# Table of density and band gap for crystals of space group P-4m2 that contain bromine

The table below gives the density and band gap of 9 crystals of space group P-4m2 that contain bromine, as calculated with PBE in VASP.

| crystal | density (g/cm³) | band gap (eV) |
|---|---|---|
| Cs2Li2BrCl3 | 3.1 | 4.559 |
| Cs2Ba2Br3Cl3 | 3.1 | 4.104 |
| Cs2Sr2Br3Cl3 | 3.2 | 4.502 |
| RbK3Se2Br12 | 3.5 | 1.687 |
| Rb3KSe2Br12 | 3.7 | 1.736 |
| Cs2Ge2Br3Cl3 | 3.8 | 0.906 |
| Cs2Pb2Br3Cl3 | 4.2 | 1.967 |
| CuAgBr2 | 5.1 | 0.403 |
| Ni2PBr | 5.3 | 0.000 |

The band gap is largest for Cs2Li2BrCl3 (4.559 eV) and smallest for Ni2PBr (0.000 eV). Where the band gap is larger, the density is mostly lower. This does not hold for Cs2Pb2Br3Cl3 and RbK3Se2Br12. The band gap of Cs2Pb2Br3Cl3 is larger (1.967 eV against 1.687 eV), but its density is higher, at 4.2 g/cm³ against 3.5 g/cm³. Averaged over the 5 crystals that contain chlorine, the band gap comes to 3.208 eV. The other crystals give a mean of 0.957 eV.